The table lists formation energy, volume per atom, Fermi velocity and density for 13 crystals that contain platinum, calculated at the PBEsol level with VASP.

| crystal | formation energy (eV/atom) | volume per atom (Å³) | mean Fermi velocity (×10⁵ m/s) | density (g/cm³) |
|---|---|---|---|---|
| MnNi2Pt (R-3m) | 0.0442 | 12.3 | 2.41 | 12.44 |
| AlNiCuPt (P4mm) | -0.3535 | 12.5 | 4.47 | 11.42 |
| Cu2PtRh (C2/m) | -0.0464 | 13.0 | 3.79 | 13.56 |
| Cu2PtRh (R3m) | 0.0082 | 13.0 | 3.36 | 13.54 |
| PtRh3 (I4/mmm) | -0.0199 | 13.9 | 4.11 | 15.09 |
| Pt2WMo (Pmm2) | -0.3219 | 15.0 | 3.73 | 18.58 |
| Al2CuPt (P-3m1) | -0.4597 | 15.9 | 8.49 | 8.16 |
| MnPt2Sn (Heusler) | -0.3171 | 16.1 | 6.46 | 14.56 |
| InCuPt (half-Heusler) | -0.0895 | 17.3 | 9.57 | 11.95 |
| ZnAl2Pt (P-3m1) | -0.4359 | 17.3 | 8.31 | 7.55 |
| InCuPtPb (F-43m) | 0.0565 | 18.8 | 7.63 | 12.85 |
| HfPtSn (half-Heusler) | -0.2564 | 22.1 | 6.38 | 12.33 |
| PtBi2 (CdI2 type) | -0.1986 | 26.4 | 8.66 | 12.84 |

PtBi2 has the largest volume per atom in the table (26.4 Å³), and MnNi2Pt has the smallest volume per atom (12.3 Å³). Where the volume per atom is larger, the Fermi velocity is mostly higher too.

The tendency does not hold for HfPtSn and Al2CuPt. With a larger volume per atom (22.1 Å³ against 15.9 Å³), HfPtSn still has a lower Fermi velocity (6.38 ×10⁵ m/s against 8.49 ×10⁵ m/s). The comparison of Pt2WMo with AlNiCuPt gives one more exception. Although Pt2WMo has the larger volume per atom of the two, 15.0 Å³ against 12.5 Å³, its Fermi velocity of 3.73 ×10⁵ m/s is lower than the 4.47 ×10⁵ m/s found for AlNiCuPt.